Maximum gap near the Fermi level and maximum shift of a host atom for a set of point defects in crystals that contain sulfur

The maximum gap near the Fermi level and maximum shift of a host atom of 10 point defects in crystals that contain sulfur are collected here. Each value is the result of a calculation with rev-vdW-DF2 in CP2K.

| crystal | crystal structure | defect | max. gap near the Fermi level (eV) | max. shift of a host atom (Å) |
|---|---|---|---|---|
| PtSnS4 | P2/m | S vacancy (next to 2 Pt and 1 Sn), −2.25% biaxial strain in the (001) plane, cell of 23 atoms | 0.32 | 0.228 |
| K2Sb4S7 | C2/c | S vacancy (site 1 of 4), cell of 25 atoms | 0.83 | 0.445 |
| WS2 | P6_3/mmc | S vacancy, cell of 23 atoms | 0.44 | 0.051 |
| W3MoS8 | Pmm2 | Mo-on-W antisite (site 1 of 3), cell of 24 atoms | 0.88 | 0.007 |
| W2Mo2SeS7 | Pm | W-on-Mo antisite (next to 5 S and 1 Se), cell of 24 atoms | 0.88 | 0.009 |
| W3MoSe6S2 | Cm | Se-on-S antisite (site 2 of 2), cell of 24 atoms | 0.89 | 0.033 |
| WMoS4 | P-6m2 | S vacancy (next to 3 W), cell of 23 atoms | 0.48 | 0.051 |
| In2SeS | R3m | In interstitial, cell of 29 atoms | 0.20 | 0.532 |
| Ge2TeS | R3m | S vacancy, cell of 27 atoms | 0.45 | 0.083 |
| Hf5SeS9 | P3m1 | S vacancy (site 8 of 9), cell of 44 atoms | 0.39 | 0.313 |

At one end of the maximum shift of a host atom column stands the In interstitial in In2SeS with 0.532 Å. At the other end stands the Mo-on-W antisite in W3MoS8 with 0.007 Å. Where the maximum shift of a host atom is larger, the maximum gap near the Fermi level is mostly smaller. Compare the S vacancy in K2Sb4S7 with the S vacancy in WS2. With 0.445 Å against 0.051 Å, the S vacancy in K2Sb4S7 has the larger maximum shift of a host atom. Its maximum gap near the Fermi level, however, is larger, at 0.83 eV against 0.44 eV. Crystals that contain tungsten, 5 in all, average 0.030 Å in maximum shift of a host atom, against 0.320 Å for the rest.